### Calculated values of Poisson's ratio, maximum zone-centre phonon frequency without LO shift, elastic constant C12 and longitudinal speed of sound for crystals of two elements

The table lists the Poisson's ratio, maximum zone-centre phonon frequency without LO shift, elastic constant C12 and longitudinal speed of sound of 13 crystals of two elements, calculated with vdW-DF-cx in SIESTA.

| crystal | structure | Poisson's ratio | max. phonon at Γ, no LO shift (cm⁻¹) | C12 (GPa) | longitudinal speed of sound (km/s) |
|---|---|---|---|---|---|
| GaN | wurtzite | 0.261 | 660 | 126 | 7.396 |
| InP | zinc blende | 0.296 | 299 | 51 | 4.742 |
| CaAl2 | P6/mmm | 0.169 | 352 | 26 | 6.747 |
| ScN | rock salt | 0.183 | 309 | 98 | 9.903 |
| NbN | rock salt | 0.314 | 399 | 135 | 7.881 |
| YPb3 | Cu3Au type | 0.398 | 125 | 52 | 2.614 |
| InAs | zinc blende | 0.298 | 210 | 43 | 4.013 |
| HfN | rock salt | 0.263 | 510 | 118 | 5.964 |
| ZrO2 | P4_2/nmc | 0.318 | 645 | 224 | 7.197 |
| GaAs | zinc blende | 0.247 | 262 | 47 | 4.825 |
| ZrN | rock salt | 0.257 | 497 | 113 | 8.112 |
| Mg2Sn | antifluorite | 0.221 | 231 | 26 | 4.833 |
| SiC | zinc blende | 0.166 | 803 | 133 | 12.179 |

The maximum zone-centre phonon frequency without LO shift is highest for SiC (803 cm⁻¹) and lowest for YPb3 (125 cm⁻¹). A higher maximum zone-centre phonon frequency without LO shift is, in most cases, accompanied by a higher longitudinal speed of sound. HfN departs from this trend. Its maximum zone-centre phonon frequency without LO shift is higher than that of ScN (510 cm⁻¹ against 309 cm⁻¹), yet its longitudinal speed of sound is lower (5.964 km/s against 9.903 km/s).